Calculations with PBE in the unnamed plane-wave code gave the density of states near the Fermi level and mean nearest-neighbour distance of the 9 films with (001) faces listed here.

```
crystal        crystal structure                     film  DOS within 0.2 eV of the Fermi level (states/eV per atom)  mean nearest-neighbour distance (Å)
Ti2Nb3C5(001)                  –  11 Å, Ti at the surface                                                       0.42                                2.149
CoNiSi2(001)                P2_1                   17.9 Å                                                       0.48                                2.322
HfN(001)               rock salt                    4.5 Å                                                       0.48                                2.236
Al2Co(001)                I4/mmm                   16.6 Å                                                       0.69                                2.500
HfTa2C3(001)                Immm                    9.6 Å                                                       0.36                                2.212
NbW2Mo(001)                    –   9 Å, Nb at the surface                                                       0.73                                2.690
Mn2Ru3(001)                 Immm                    6.6 Å                                                       1.35                                2.540
AlCo(001)                  P2_13                    9.2 Å                                                       1.20                                2.387
HfTiN2(001)                 Pmmn                    6.2 Å                                                       0.47                                2.117
```

The table showed a tendency for crystals of larger mean nearest-neighbour distance to have a higher density of states near the Fermi level. Compared with HfTiN2(001), HfTa2C3(001) had a larger mean nearest-neighbour distance, 2.212 Å against 2.117 Å, but a lower density of states near the Fermi level, 0.36 states/eV per atom against 0.47 states/eV per atom, contrary to the tendency. The 3 crystals that contain hafnium had a mean density of states near the Fermi level of 0.44 states/eV per atom, the others a mean of 0.81 states/eV per atom.